The values in the table were not taken from experiment but calculated with PBE in SIESTA: they gave the volume per atom and density of 14 crystals of space group Fmmm. The column for mean atomic mass did not come from the calculations. It was worked out from the formula.

| crystal | volume per atom (Å³) | density (g/cm³) | mean atomic mass (u) |
|---|---|---|---|
| AlCuIr | 14.10 | 11.098 | 94.2 |
| TiW2 | 16.28 | 14.132 | 138.5 |
| Zr2CN | 12.67 | 6.828 | 52.1 |
| NbW2Si6 | 14.07 | 8.249 | 69.9 |
| Rb2Bi3 | 44.43 | 5.964 | 159.6 |
| TaW2Si6 | 14.06 | 9.412 | 79.7 |
| AgW4 | 16.49 | 16.980 | 168.6 |
| Fe2Co | 11.66 | 8.098 | 56.9 |
| VW2Si6 | 13.50 | 8.024 | 65.2 |
| WMo2 | 16.00 | 12.997 | 125.2 |
| AlW2 | 15.84 | 13.795 | 131.6 |
| TaW2 | 16.78 | 18.094 | 182.9 |
| Na5In3O4 | 18.09 | 4.004 | 43.6 |
| TaMo2 | 16.57 | 12.452 | 124.3 |

Of all entries, TaW2 had the highest density (18.094 g/cm³) and Na5In3O4 the lowest density (4.004 g/cm³). On the whole, the mean atomic mass was higher where the density was higher.

This did not hold for AlCuIr and Rb2Bi3. Although the density was higher for AlCuIr (11.098 g/cm³) than for Rb2Bi3 (5.964 g/cm³), the mean atomic mass of AlCuIr (94.2 u) was lower than that of Rb2Bi3 (159.6 u). We found Rb2Bi3 to be less dense than AlCuIr even though its atoms were heavier. Its volume per atom was 44.43 Å³, compared with 14.10 Å³ for AlCuIr. Because density is the mean atomic mass divided by this volume, the larger volume of Rb2Bi3 accounted for the result. For the 8 entries that contain tungsten, the mean density came to 12.710 g/cm³, whereas the other entries gave 8.074 g/cm³.

Volumes calculated with PBE are usually slightly larger than measured, and the densities are correspondingly slightly too low.